## Calculated transverse speed of sound and elastic constant C11 of crystals of space group P3m1

This table contains transverse speed of sound and elastic constant C11 of 9 crystals of space group P3m1. The values come from SevenNet-0+D3(BJ) calculations run in SevenNet 0.13.0. Some of these crystals exist only on paper, and calculations of this kind cannot show whether all of them can be made.

```
crystal        transverse speed of sound (km/s)  C11 (GPa)
AlGa3In2Sb6                               1.613      62.27
Cd4TeSeS2                                 1.441      64.01
AlGa3Sb2As2                               1.928      79.26
AlGaSbAs                                  2.030      85.88
Zn4TeSeS2                                 1.982      92.99
MgZnCd2O4                                 2.145     136.81
LaNdO3                                    2.249     190.49
Y3ScAl4In4N12                             3.426     267.48
YSc3Al4In4N12                             3.605     279.82
```

A higher elastic constant C11 mostly goes with a higher transverse speed of sound in this table. The tendency does not hold for Cd4TeSeS2 compared with AlGa3In2Sb6. With elastic constant C11 values of 64.01 GPa and 62.27 GPa, their transverse speeds of sound are 1.441 km/s and 1.613 km/s, so the transverse speed of sound of Cd4TeSeS2 is lower. Of all entries, YSc3Al4In4N12 shows the highest transverse speed of sound (3.605 km/s) and Cd4TeSeS2 the lowest (1.441 km/s). Averaged over the 3 entries that contain indium, the transverse speed of sound is 2.881 km/s, compared with 1.962 km/s for the rest.